### Calculated mean nearest-neighbour distance, density and formation energy for crystals of space group Pmm2

Using SevenNet with SevenNet-l3i5, we calculated the mean nearest-neighbour distance, density and formation energy for 10 crystals of space group Pmm2. The table shows what came out. Unlike the other columns, the mean atomic mass is not calculated here but taken from the formula.

```json
[
  {"crystal": "LiZr2AlO6", "mean nearest-neighbour distance (Å)": 1.995, "mean atomic mass (u)": 31.2, "density (g/cm³)": 3.89, "formation energy (eV/atom)": -2.7633},
  {"crystal": "Hf2SiSnO8", "mean nearest-neighbour distance (Å)": 1.805, "mean atomic mass (u)": 52.6, "density (g/cm³)": 3.32, "formation energy (eV/atom)": -2.6505},
  {"crystal": "Ba2TiSnO6", "mean nearest-neighbour distance (Å)": 2.156, "mean atomic mass (u)": 53.7, "density (g/cm³)": 6.35, "formation energy (eV/atom)": -2.6412},
  {"crystal": "Ca2NbSnO6", "mean nearest-neighbour distance (Å)": 2.107, "mean atomic mass (u)": 38.8, "density (g/cm³)": 4.65, "formation energy (eV/atom)": -2.3687},
  {"crystal": "Ba3SrSn4O12", "mean nearest-neighbour distance (Å)": 2.219, "mean atomic mass (u)": 58.3, "density (g/cm³)": 6.69, "formation energy (eV/atom)": -2.1826},
  {"crystal": "HfTa3Se5O3", "mean nearest-neighbour distance (Å)": 2.232, "mean atomic mass (u)": 97.0, "density (g/cm³)": 7.96, "formation energy (eV/atom)": -1.3925},
  {"crystal": "TiMoC2", "mean nearest-neighbour distance (Å)": 2.176, "mean atomic mass (u)": 42.0, "density (g/cm³)": 6.79, "formation energy (eV/atom)": -0.2725},
  {"crystal": "AlIn5Sb2As4", "mean nearest-neighbour distance (Å)": 2.648, "mean atomic mass (u)": 95.4, "density (g/cm³)": 5.15, "formation energy (eV/atom)": -0.2232},
  {"crystal": "Fe3CoNi5Pt3", "mean nearest-neighbour distance (Å)": 2.510, "mean atomic mass (u)": 92.1, "density (g/cm³)": 12.24, "formation energy (eV/atom)": -0.1367},
  {"crystal": "GaCu6Ge", "mean nearest-neighbour distance (Å)": 2.595, "mean atomic mass (u)": 65.5, "density (g/cm³)": 8.58, "formation energy (eV/atom)": -0.0583}
]
```

The mean nearest-neighbour distance and the formation energy mostly rise together here. Not every pair fits. LiZr2AlO6 has a mean nearest-neighbour distance of 1.995 Å and Hf2SiSnO8 one of 1.805 Å, so the mean nearest-neighbour distance of LiZr2AlO6 is larger, but the formation energy of LiZr2AlO6 is lower: −2.7633 eV/atom, compared with −2.6505 eV/atom for Hf2SiSnO8. The largest mean nearest-neighbour distance belongs to AlIn5Sb2As4 (2.648 Å). The smallest mean nearest-neighbour distance belongs to Hf2SiSnO8 (1.805 Å).

A calculation of this type does not establish that a crystal can be made, and some of the crystals considered here exist only on paper.